Computed lattice parameter c, formation energy and elastic constant C44 for a set of crystals of space group I-42d that contain sulfur

For each of 6 crystals of space group I-42d that contain sulfur, we calculated the lattice parameter c, formation energy and elastic constant C44 with PBE, using GPAW, and the results are collected in the table below.

```
crystal,c (Å),formation energy (eV/atom),C44 (GPa)
SiS2,8.7268,-0.626,28.9
LiBS2,8.2461,-0.809,57.9
LiInS2,11.3021,-0.962,25.6
LiGaS2,10.4532,-1.037,33.1
YCuS2,12.1370,-1.223,11.7
LiAlS2,10.2761,-1.294,34.6
```

As a rule, though not without exceptions, the crystals whose lattice parameter c is larger have a lower elastic constant C44. Look at LiGaS2 and SiS2 to see that the rule is not strict: LiGaS2 has a larger lattice parameter c (10.4532 Å against 8.7268 Å), but a higher elastic constant C44 (33.1 GPa against 28.9 GPa). At one end of the range is LiBS2, whose elastic constant C44 is highest in the table at 57.9 GPa, and at the other end is YCuS2, whose elastic constant C44 is lowest, at 11.7 GPa.